We calculated the maximum atomic spin moments of 12 crystals that contain chromium with r2SCAN, using VASP 6.6.1. The results are given in the table. Before these calculations, the structures were relaxed with PBEsol. The mean atomic mass is not a calculated result. It follows from the formula.

| crystal | mean atomic mass (u) | max. spin moment of an atom (μB) |
|---|---|---|
| KCrBr3 (cubic perovskite) | 66.16 | 3.82 |
| KCrH3 (cubic perovskite) | 18.82 | 3.81 |
| KCrF3 (cubic perovskite) | 29.62 | 3.81 |
| Cr2CdTe4 (spinel) | 103.83 | 3.25 |
| TiCrCuTe4 (Ima2) | 96.26 | 3.17 |
| CrCuS2 (R-3m) | 44.92 | 2.99 |
| Hf2CrN3 (C2/c) | 75.17 | 2.97 |
| NaCrO2 (R-3m) | 26.75 | 2.89 |
| CrSb2 (I4/mcm) | 98.51 | 2.77 |
| CrCoO4 (Pnma) | 29.15 | 2.44 |
| CrFe2 (Fmmm) | 54.56 | 2.42 |
| MnCrB2 (P2/c) | 32.14 | 2.11 |

The maximum atomic spin moment is largest for KCrBr3 and smallest for MnCrB2. In this set, the maximum atomic spin moment does not follow the mean atomic mass in any clear way.